### Calculated electron affinity and minimum direct gap of films that contain tellurium

This table collects calculated electron affinity and minimum direct gap for 14 films that contain tellurium, obtained with PBE0@PBE as implemented in GPAW. Before these calculations, all structures had been relaxed with PBE.

```json
[
  {"crystal": "KNaTe(001)", "crystal structure": "Pnma", "film": "18.8 Å", "electron affinity (eV)": 1.28, "minimum direct gap (eV)": 3.21},
  {"crystal": "SrCaTeS(11-20)", "crystal structure": "R3m", "film": "4.4 Å", "electron affinity (eV)": 1.78, "minimum direct gap (eV)": 3.89},
  {"crystal": "YTeF(100)", "crystal structure": "P4/nmm", "film": "10.1 Å", "electron affinity (eV)": 2.66, "minimum direct gap (eV)": 2.45},
  {"crystal": "MgZnCd2Te4(010)", "crystal structure": "Cm", "film": "4.6 Å", "electron affinity (eV)": 2.79, "minimum direct gap (eV)": 3.62},
  {"crystal": "MgZnTe2(11-20)", "crystal structure": "P3m1", "film": "8.9 Å", "electron affinity (eV)": 2.87, "minimum direct gap (eV)": 3.63},
  {"crystal": "Pb5TeS4(110)", "crystal structure": "C2/m", "film": "8.2 Å", "electron affinity (eV)": 3.01, "minimum direct gap (eV)": 2.41},
  {"crystal": "SnPbTeS(11-20)", "crystal structure": "R3m", "film": "8.8 Å", "electron affinity (eV)": 3.13, "minimum direct gap (eV)": 2.20},
  {"crystal": "Zn3TeSeS(11-20)", "crystal structure": "P3m1", "film": "8.2 Å", "electron affinity (eV)": 3.17, "minimum direct gap (eV)": 3.33},
  {"crystal": "Zn2TeSe(11-20)", "crystal structure": "R3m", "film": "8.4 Å", "electron affinity (eV)": 3.20, "minimum direct gap (eV)": 3.20},
  {"crystal": "SnPbTeSe(11-20)", "crystal structure": "R3m", "film": "8.9 Å", "electron affinity (eV)": 3.35, "minimum direct gap (eV)": 1.96},
  {"crystal": "BeCdTeSe(11-20)", "crystal structure": "P3m1", "film": "12.5 Å", "electron affinity (eV)": 3.35, "minimum direct gap (eV)": 2.99},
  {"crystal": "Cd2TeS(11-20)", "crystal structure": "R3m", "film": "6.7 Å", "electron affinity (eV)": 3.53, "minimum direct gap (eV)": 2.91},
  {"crystal": "Ge5Te3SeS(010)", "crystal structure": "Cm", "film": "8.2 Å", "electron affinity (eV)": 3.55, "minimum direct gap (eV)": 1.99},
  {"crystal": "RuTe2(001)", "crystal structure": "Pa-3", "film": "9.7 Å", "electron affinity (eV)": 3.95, "minimum direct gap (eV)": 1.77}
]
```

Among these crystals, the largest minimum direct gap belongs to SrCaTeS(11-20), at 3.89 eV, and the smallest to RuTe2(001), at 1.77 eV. Crystals with a larger electron affinity mostly have a smaller minimum direct gap. One case against the tendency: Zn3TeSeS(11-20), with a larger electron affinity than YTeF(100) (3.17 eV against 2.66 eV), has a minimum direct gap of 3.33 eV, which is larger than the 2.45 eV of YTeF(100).